The table lists the formation energy, minimum optical phonon frequency and maximum zone-centre phonon frequency without LO shift of 7 crystals of space group C2/c, as calculated with PET-OMAD-S in UPET. The mean atomic mass is not a result of the calculations but follows from the chemical formula.

```
crystal	formation energy (eV/atom)	min. optical phonon at Γ (cm⁻¹)	max. phonon at Γ, no LO shift (cm⁻¹)	mean atomic mass (u)
SrTe2C2N2	-0.1060	39	2055.8	56
AlInS2	-0.8050	28	488.8	51
Si5Sn3	0.1026	57	464.0	62
ScPS2	-0.9216	-215	382.0	35
Al5Cu6	-0.1206	54	350.9	47
ScAsS2	-1.0197	-149	350.5	46
AuSb4	0.0646	25	141.4	137
```

Among the crystals listed, Si5Sn3 has the highest formation energy, at 0.1026 eV/atom, and ScAsS2 the lowest, at -1.0197 eV/atom. A higher mean atomic mass is in general accompanied by a higher formation energy.

The tendency is not followed by AlInS2 and Al5Cu6. Although the mean atomic mass of AlInS2 is higher (51 u against 47 u), its formation energy is lower than that of Al5Cu6 (-0.8050 eV/atom against -0.1206 eV/atom). The mean formation energy is -0.9154 eV/atom among the 3 crystals that contain sulfur and -0.0148 eV/atom among the others.

In the table, negative phonon frequencies denote imaginary frequencies, which indicate that the structure is not stable in this form.